Below, 8 crystals that contain indium with their effective hole mass, minimum direct gap, density and effective electron mass, each value calculated at the r2SCAN level in GPAW.

| crystal | hole mass (mₑ) | minimum direct gap (eV) | density (g/cm³) | electron mass (mₑ) |
|---|---|---|---|---|
| AlInO3 (R3c) | 2.7 | 3.2 | 6.16 | 0.3 |
| AlInO3 (P6_3/mmc) | 1.5 | 3.4 | 5.78 | 0.3 |
| Sc2AlInN4 (P4mm) | 0.6 | 0.8 | 5.40 | 0.3 |
| YScInN3 (I4mm) | 0.4 | 1.1 | 6.21 | 0.3 |
| Al2GaIn5Te8 (C2) | 0.3 | 1.0 | 5.59 | 0.3 |
| In2HgSe4 (I-4) | 0.3 | 1.1 | 6.03 | 0.1 |
| InP (zinc blende) | 0.2 | 1.0 | 4.72 | 0.1 |
| AlGaIn2As4 (P-42m) | 0.1 | 0.8 | 5.10 | 0.1 |

There is a positive tendency between density and minimum direct gap. Where the density is higher, the minimum direct gap is mostly larger too. YScInN3 and AlInO3 (P6_3/mmc) do not fit the tendency. The density of YScInN3 is higher (6.21 g/cm³ against 5.78 g/cm³), while its minimum direct gap is smaller (1.1 eV against 3.4 eV). The density of AlInO3 (R3c) (6.16 g/cm³) is close to that of YScInN3 (6.21 g/cm³). Their minimum direct gap values, 3.2 eV and 1.1 eV, are not. These results don't establish that all the crystals can be made. A few exist only on paper.